**Results for formation energies of crystals that contain tantalum**

For 12 crystals that contain tantalum, the formation energies were calculated with PBE+D3(BJ) in GPAW, and the results are collected in the following table. The mean atomic mass is included for comparison. It is obtained from the formula rather than from the calculations.

```
crystal,structure,mean atomic mass (u),formation energy (eV/atom)
Ta2PBrN2,Pc,83.47,-0.6338
Ta4Se7S,Cm,109.05,-0.8571
Zr2HfTaS8,P2/m,66.53,-1.5351
TaVS4,P-6m2,60.02,-1.0709
Ta4MoS8,P-3m1,82.79,-1.1047
TaSnTe4,P2/m,135.01,-0.2108
TaTe2,Pa-3,145.38,0.0603
Ta2PdTeSeS4,Cm,89.24,-0.8054
Ta2PdSe4S2,Cm,94.26,-0.7750
TiTaW2Se8,Pmm2,102.36,-0.6996
TaBiPI,P3m1,136.95,0.0799
KYTiTaO6,P4mm,45.28,-2.9239
```

The formation energy ranges from -2.9239 eV/atom for KYTiTaO6 to 0.0799 eV/atom for TaBiPI. In general, a higher formation energy is accompanied by a higher mean atomic mass, although the relation is not strict. Comparison of Ta2PBrN2 with Ta4Se7S shows a departure from this pattern. The formation energy of Ta2PBrN2 is higher (-0.6338 eV/atom compared with -0.8571 eV/atom), whereas its mean atomic mass is lower (83.47 u compared with 109.05 u). When the 3 crystals that contain tellurium are taken separately, their formation energies average -0.3186 eV/atom. The other crystals average -1.0578 eV/atom.